**Crystals that contain tin: band gaps**

This table covers 9 crystals that contain tin. Its columns give the band gaps. The numbers come from G0W0@PBE calculations run in VASP. All structures had been relaxed in advance. That relaxation used rev-vdW-DF2, a different method. The mean atomic mass was not computed by the program. It is simply worked out from the formula.

| crystal | structure | mean atomic mass (u) | band gap (eV) |
|---|---|---|---|
| Sn2As2Te4S | P-3m1 | 103 | 0.3 |
| GeSnTeSe | Pmc2_1 | 99 | 0.7 |
| Sn2SeS | Pmn2_1 | 87 | 0.8 |
| SnSe2 | CdI2 type | 92 | 0.9 |
| PtSnP2Se6 | C2 | 85 | 1.1 |
| Sn4Se5S3 | Cm | 80 | 1.2 |
| GeSnO2 | P4mm | 56 | 1.2 |
| GeSnC2 | P-6m2 | 54 | 1.4 |
| MgSn3O4 | Cm | 56 | 1.8 |

There is a tendency in the table. Crystals with a larger band gap generally show a lower mean atomic mass. It holds for most crystals, but not necessarily for all. Not every crystal follows this trend. Compare SnSe2 with Sn2SeS. SnSe2 has the larger band gap of the two, 0.9 eV against 0.8 eV. Yet its mean atomic mass is higher, 92 u against 87 u. The band gap is largest for MgSn3O4. Its value is 1.8 eV. The band gap is smallest for Sn2As2Te4S. Its value is 0.3 eV.